Calculations with PBEsol in CP2K 2026.2 provide the band gap and ionisation energy of the 14 films that contain oxygen compiled below. Before these calculations, all structures were relaxed with HSE06.

| crystal | crystal structure | film | band gap (eV) | ionisation energy (eV) |
|---|---|---|---|---|
| TeO2(100) | P2_12_12_1 | 8.6 Å | 2.53 | 6.51 |
| MgGeO3(10-11) | R-3 | 16.4 Å | 2.59 | 5.89 |
| SrZnO2(010) | Pnma | 5.0 Å | 1.14 | 4.10 |
| Ba2Sn3O8(110) | C2/m | 11.4 Å | 1.92 | 4.91 |
| Ca2Ge3O8(110) | C2/m | 10.3 Å | 3.02 | 6.69 |
| Ba3MoO6(010) | C2/m | 6.0 Å | 2.63 | 4.39 |
| LaTaO4(110) | Cmc2_1 | 3.8 Å | 4.20 | 5.92 |
| Ba2Cu2O3(100) | C2/m | 12.9 Å | 1.67 | 3.40 |
| Mg2V2O7(110) | C2/m | 10.1 Å | 2.93 | 7.60 |
| LaNbO4(110) | C2/c | 4.9 Å | 4.29 | 6.86 |
| NbGaO4(001) | P2/c | 4.9 Å | 2.65 | 7.10 |
| HfO2(100) | P2_1/c | 10.0 Å | 3.74 | 7.49 |
| Sr3SiO(100) | Pnma | 3.5 Å | 0.15 | 2.48 |
| Sc6TeO12(10-11) | R-3 | 11.8 Å | 2.97 | 6.21 |

With 4.29 eV, LaNbO4(110) shows the largest band gap of the crystals listed, whereas Sr3SiO(100) shows the smallest band gap, 0.15 eV. The data show a tendency for the ionisation energy to be higher in crystals whose band gap is larger.

The tendency does not hold for LaTaO4(110) relative to NbGaO4(001): with 4.20 eV against 2.65 eV, LaTaO4(110) has the larger band gap, but its ionisation energy of 5.92 eV is lower than that of NbGaO4(001), 7.10 eV. LaNbO4(110) and Mg2V2O7(110) do not follow the tendency either. The band gap of LaNbO4(110) (4.29 eV) is larger than that of Mg2V2O7(110) (2.93 eV), and the ionisation energy of LaNbO4(110) (6.86 eV) is nevertheless lower than that of Mg2V2O7(110) (7.60 eV). Ba3MoO6(010) and NbGaO4(001) have nearly the same band gap (2.63 eV and 2.65 eV), but their ionisation energy differs clearly: 4.39 eV against 7.10 eV.